# Fermi velocity, Poisson's ratio, Debye temperature and band gap: results for crystals that contain thallium

For 8 crystals that contain thallium, we calculated Fermi velocity, Poisson's ratio, Debye temperature and band gap with PBE in VASP 6.6.1. The results are in the table.

```
crystal	structure	mean Fermi velocity (×10⁵ m/s)	Poisson's ratio	elastic Debye temperature (K)	band gap (eV)
GdTl3	Cu3Au type	4.5	0.3339	131.5	0.0
LuTl3	Cu3Au type	6.8	0.3727	113.4	0.0
YTl3	Cu3Au type	6.6	0.3481	135.1	0.0
LaTl3	Cu3Au type	5.9	0.3066	146.8	0.0
CaTl	CsCl type	9.0	0.2688	169.1	0.0
TlBi2	P6/mmm	10.2	0.3547	116.0	0.0
PrTl3	Cu3Au type	2.7	0.2692	155.2	0.0
K2InTl	F-43m	5.5	0.3149	112.9	0.0
```

Of all crystals here, CaTl has the highest Debye temperature (169.1 K) and K2InTl the lowest Debye temperature (112.9 K). Crystals with a higher Debye temperature mostly have a lower Poisson's ratio. YTl3 and K2InTl break the trend. With 135.1 K, the Debye temperature of YTl3 is higher than the 112.9 K of K2InTl. The Poisson's ratio of YTl3 is higher, though: 0.3481 against 0.3149.